# Worked example: maximum gap near the Fermi level and substitution energy of point defects in crystals that contain selenium

In this example, 11 point defects in crystals that contain selenium are compared. Their maximum gap near the Fermi level and substitution energy were calculated with PBEsol, using SIESTA.

| crystal | crystal structure | defect | max. gap near the Fermi level (eV) | substitution energy (eV) |
|---|---|---|---|---|
| ZrSe2 | – | Bi-doped, sheet, cell of 36 atoms | 0.5 | 3.80 |
| Pb4SeS3 | P4/mmm | N-doped, cell of 32 atoms | 0.3 | 3.35 |
| ZnCd2Te2Se | P3m1 | N-doped, cell of 24 atoms | 0.4 | 2.71 |
| K3SbSe4 | R3c | P-doped, cell of 32 atoms | 0.9 | 2.40 |
| GaSe | – | Si-doped, sheet, cell of 36 atoms | 1.6 | 1.80 |
| In2HgSe4 | I-4 | Au-doped, cell of 35 atoms | 0.5 | 1.66 |
| Pb5Te2Se2S | R3m | Sb-doped, cell of 30 atoms | 0.3 | 1.44 |
| AlCuGeSe4 | I-4 | Zn-doped, cell of 35 atoms | 1.0 | 1.43 |
| Na3CaYSe4 | P-43m | Sr-doped, cell of 36 atoms | 2.6 | 0.98 |
| TaCu3Se4 | P-43m | Te-doped, cell of 32 atoms | 1.5 | 0.60 |
| Sr3CaSe4 | Pm-3m | Ba-doped, cell of 32 atoms | 2.2 | 0.24 |

As a rule, crystals with a larger maximum gap near the Fermi level are seen to have a lower substitution energy, although there are exceptions. An exception to this tendency is formed by Bi-doped ZrSe2 and Sb-doped Pb5Te2Se2S. The maximum gap near the Fermi level of Bi-doped ZrSe2 is larger (0.5 eV against 0.3 eV), yet its substitution energy (3.80 eV) is higher than that of Sb-doped Pb5Te2Se2S (1.44 eV). Another exception is seen when Si-doped GaSe is compared with Zn-doped AlCuGeSe4. Although the maximum gap near the Fermi level of Si-doped GaSe is larger (1.6 eV versus 1.0 eV), the substitution energy of Si-doped GaSe is higher, with 1.80 eV against 1.43 eV. The defect energies are given for neutral defects, with atoms exchanged with the pure elements.